GPAW 26.7.0 calculations at the PBE0@PBE level supplied the minimum direct gaps of the 8 crystals of space group I-42d that contain tellurium collected here. The structures themselves come from an earlier relaxation with PBEsol. No calculation is behind the mean atomic mass. The formula of each crystal determines it.

```json
[
  {"crystal": "AgInTe2", "mean atomic mass (u)": 119.47, "minimum direct gap (eV)": 1.52},
  {"crystal": "ZnCdTe2", "mean atomic mass (u)": 108.25, "minimum direct gap (eV)": 2.43},
  {"crystal": "GaAgTe2", "mean atomic mass (u)": 108.20, "minimum direct gap (eV)": 1.76},
  {"crystal": "MgCdTe2", "mean atomic mass (u)": 97.98, "minimum direct gap (eV)": 3.01},
  {"crystal": "SiTe2", "mean atomic mass (u)": 94.43, "minimum direct gap (eV)": 2.55},
  {"crystal": "LiInTe2", "mean atomic mass (u)": 94.24, "minimum direct gap (eV)": 2.88},
  {"crystal": "LiGaTe2", "mean atomic mass (u)": 82.97, "minimum direct gap (eV)": 3.22},
  {"crystal": "LiAlTe2", "mean atomic mass (u)": 72.28, "minimum direct gap (eV)": 3.68}
]
```

Sorting the table by minimum direct gap reveals a broad trend: crystals with a larger minimum direct gap mostly have a lower mean atomic mass. One pair that goes against it is ZnCdTe2 and GaAgTe2. Although ZnCdTe2 has the larger minimum direct gap, 2.43 eV compared with 1.76 eV, its mean atomic mass of 108.25 u is higher than the 108.20 u of GaAgTe2. Replacing one element, step by step, by the one below it in the same group lowers the minimum direct gap throughout: LiAlTe2 3.68 eV, LiGaTe2 3.22 eV, LiInTe2 2.88 eV.